The table below lists the elastic constant C44 and density of 11 crystals of space group P-6m2 that contain sulfur. All values were calculated with PET-MAD-S 1.6 in UPET.

| crystal | C44 (GPa) | density (g/cm³) |
|---|---|---|
| Ta2SeS | 116.73 | 12.10 |
| Nb2SeS | 148.28 | 7.43 |
| V2SeS | 140.46 | 6.17 |
| Ba2Ag2CS | 13.79 | 6.13 |
| Ba2Cu2CS | 28.67 | 5.96 |
| NaNbSeS | 39.26 | 4.93 |
| Ba3SeS2 | 23.68 | 4.50 |
| ScZn2S3F | 1.49 | 4.42 |
| Ba2Na2CS | 21.28 | 4.01 |
| LiScSeS | 25.17 | 3.05 |
| Na6CS | 3.36 | 1.80 |

The density and the elastic constant C44 tend to go together in this table: a higher density usually comes with a higher elastic constant C44. Compare Ba2Ag2CS with LiScSeS. Although Ba2Ag2CS has the higher density (6.13 g/cm³ versus 3.05 g/cm³), its elastic constant C44 of 13.79 GPa is lower than the 25.17 GPa of LiScSeS. The elastic constant C44 is highest for Nb2SeS (148.28 GPa) and lowest for ScZn2S3F (1.49 GPa). Although the density of V2SeS (6.17 g/cm³) is close to that of Ba2Ag2CS (6.13 g/cm³), their elastic constants C44 differ clearly, at 140.46 GPa and 13.79 GPa. The 6 crystals that contain selenium have a mean elastic constant C44 of 82.26 GPa, compared with 13.72 GPa for the others.